## Comparison of crystals of space group C2/m by calculated volume per atom, band gap and electronic permittivity

Listed below are the volume per atom, band gap and electronic permittivity of 8 crystals of space group C2/m, as calculated with r2SCAN in the unnamed code.

```
crystal     volume per atom (Å³)  band gap (eV)  electronic relative permittivity
MgC2                        12.1           2.79                               4.2
Sr2Sb2S3O2                  22.0           1.34                               7.9
Ta2ZnCd3N6                  12.2           1.43                               9.9
SrC2                        19.3           2.78                               3.4
ThHf2O6                     14.5           5.62                               4.0
MgNb2O6                     12.4           4.39                               4.1
KTlO                        23.5           1.50                               4.6
Y2ScAg3O6                   15.5           2.74                               4.9
```

Crystals with a larger band gap tend to have a lower electronic permittivity. Counter to the trend, MgNb2O6 shows an electronic permittivity of 4.1, which is higher than the 3.4 found for SrC2, even though MgNb2O6 has the larger band gap (4.39 eV against 2.78 eV). Values of the electronic permittivity range from 3.4 for SrC2 to 9.9 for Ta2ZnCd3N6.

These calculations leave open whether every crystal listed can actually be prepared. Some of them exist only on paper.